**Computed density, density of states near the Fermi level and volume per atom for crystals that contain tellurium**

Listed below are the density, density of states near the Fermi level and volume per atom of 11 crystals that contain tellurium, as calculated with PBE+D3(BJ) in GPAW 26.7.0.

```
crystal             density (g/cm³)  DOS within 0.2 eV of the Fermi level (states/eV per atom)  volume per atom (Å³)
ZrSnTe4 (P-3m1)               6.725                                                       0.35                  29.6
VSnTe4 (P-3m1)                6.857                                                       0.70                  27.4
Sn3TeSe5 (P3m1)               6.163                                                       0.18                  26.3
TaSn2Te3Se3 (P3m1)            7.337                                                       0.56                  26.1
HfTaTe2Se2 (Pm)               8.739                                                       0.45                  24.5
TaTeSe (R3m)                  9.193                                                       0.81                  23.3
TaNbTe2Se2 (P-6m2)            8.199                                                       1.05                  23.2
HfPtTe2S2 (Pm)                8.313                                                       0.17                  23.1
NbMoTe2Se2 (P-6m2)            7.469                                                       0.81                  22.3
ReTeSe (P6_3mc)              10.344                                                       0.80                  21.0
ReTeS (P6_3mc)                9.728                                                       0.77                  19.7
```

Of all entries, ReTeSe has the highest density (10.344 g/cm³) and Sn3TeSe5 the lowest (6.163 g/cm³). As a tendency, volume per atom drops as density grows. Entries with a higher density generally show a smaller volume per atom.

One exception is HfTaTe2Se2: its density is higher than that of NbMoTe2Se2 (8.739 g/cm³ against 7.469 g/cm³), yet its volume per atom is larger, at 24.5 Å³ against 22.3 Å³. For HfTaTe2Se2, the larger volume per atom is outweighed by heavier atoms: a mean atomic mass of 129 u against 100 u for NbMoTe2Se2. This is why HfTaTe2Se2 is the denser of the two. With a density of 9.193 g/cm³ against 8.313 g/cm³ for HfPtTe2S2, TaTeSe has the higher density of the two. Here too the tendency fails, since the volume per atom of TaTeSe (23.3 Å³) is larger than that of HfPtTe2S2 (23.1 Å³). Heavier atoms make TaTeSe denser than HfPtTe2S2, despite its larger volume per atom. The mean atomic mass is 129 u for TaTeSe and 115 u for HfPtTe2S2.